Calculated mean nearest-neighbour distance and elastic constant C13 in crystals that contain arsenic

Each row holds one of 13 crystals that contain arsenic. The columns give mean nearest-neighbour distance and elastic constant C13. The values come from calculations with SevenNet-0 in SevenNet.

| crystal | mean nearest-neighbour distance (Å) | C13 (GPa) |
|---|---|---|
| AlB3As2N2 (P3m1) | 1.83 | 92.7 |
| CuAsF4 (R-3m) | 2.21 | 76.6 |
| Ni3Si5As (P3m1) | 2.33 | 134.9 |
| Co4GeAs (P-6m2) | 2.38 | 130.2 |
| Al3As2P (I-4m2) | 2.43 | 60.1 |
| GaIn2As2P (P3m1) | 2.53 | 32.1 |
| Al2SbAs (P-4m2) | 2.55 | 46.3 |
| MoAs (I4_1md) | 2.56 | 134.8 |
| SmMn2AlAs (I4mm) | 2.56 | 57.5 |
| In6AsP5 (P-4m2) | 2.59 | 39.1 |
| YMnAs2 (P4/nmm) | 2.66 | 55.2 |
| CaYAsS (P4/mmm) | 2.87 | 27.2 |
| KPbAs (P4_2/mmc) | 2.99 | 12.6 |

At 134.9 GPa, Ni3Si5As has the highest elastic constant C13 in the table. At the other end stands KPbAs, with 12.6 GPa. Where the mean nearest-neighbour distance is larger, the elastic constant C13 is usually lower.

The tendency fails for MoAs and Al3As2P. The mean nearest-neighbour distance is 2.56 Å for MoAs and 2.43 Å for Al3As2P. The elastic constant C13 is 134.8 GPa for MoAs and 60.1 GPa for Al3As2P, so that of MoAs is higher. YMnAs2 and GaIn2As2P likewise run against the tendency. The mean nearest-neighbour distance of YMnAs2, 2.66 Å, is larger than that of GaIn2As2P, 2.53 Å. The elastic constant C13 of YMnAs2, 55.2 GPa, is still higher than that of GaIn2As2P, 32.1 GPa. The crystals GaIn2As2P and MoAs have nearly the same mean nearest-neighbour distance, 2.53 Å and 2.56 Å. Their elastic constant C13 differs clearly, with 32.1 GPa for GaIn2As2P and 134.8 GPa for MoAs.